**Computed mean nearest-neighbour distance and formation energy of crystals that contain bismuth**

Here we have 11 crystals that contain bismuth. Their mean nearest-neighbour distance and formation energy were computed with r2SCAN, using VASP.

| crystal | mean nearest-neighbour distance (Å) | formation energy (eV/atom) |
|---|---|---|
| Bi3As5Te6 (Pm) | 2.779 | −0.02 |
| GeBi2Te2Se2 (Imm2) | 2.758 | −0.15 |
| PdBiTe (P2_13) | 2.777 | −0.35 |
| BaRh2Bi2 (I4/mmm) | 2.876 | −0.47 |
| NaBiTe2 (P4/mmm) | 3.106 | −0.52 |
| Sr2Bi (I4/mmm) | 3.439 | −0.94 |
| GaBiO3 (cubic perovskite) | 2.090 | −1.52 |
| AlRuBi2O6 (R3) | 2.019 | −1.68 |
| Nb2BiSbO10 (Pm) | 1.943 | −1.98 |
| ScMnFeBiO6 (R3) | 1.993 | −2.13 |
| Cs3BiAs2F18 (P-3) | 1.988 | −2.58 |

Looking at the mean nearest-neighbour distance, Sr2Bi sits at the top with 3.439 Å, while Nb2BiSbO10 is at the bottom with 1.943 Å. The formation energy and the mean nearest-neighbour distance tend to go up together: where the formation energy is higher, the mean nearest-neighbour distance is mostly larger as well. The tendency does not hold for GeBi2Te2Se2 and Sr2Bi. The formation energy is −0.15 eV/atom for GeBi2Te2Se2 and −0.94 eV/atom for Sr2Bi, while the mean nearest-neighbour distance is 2.758 Å and 3.439 Å respectively, so the mean nearest-neighbour distance of GeBi2Te2Se2 is smaller.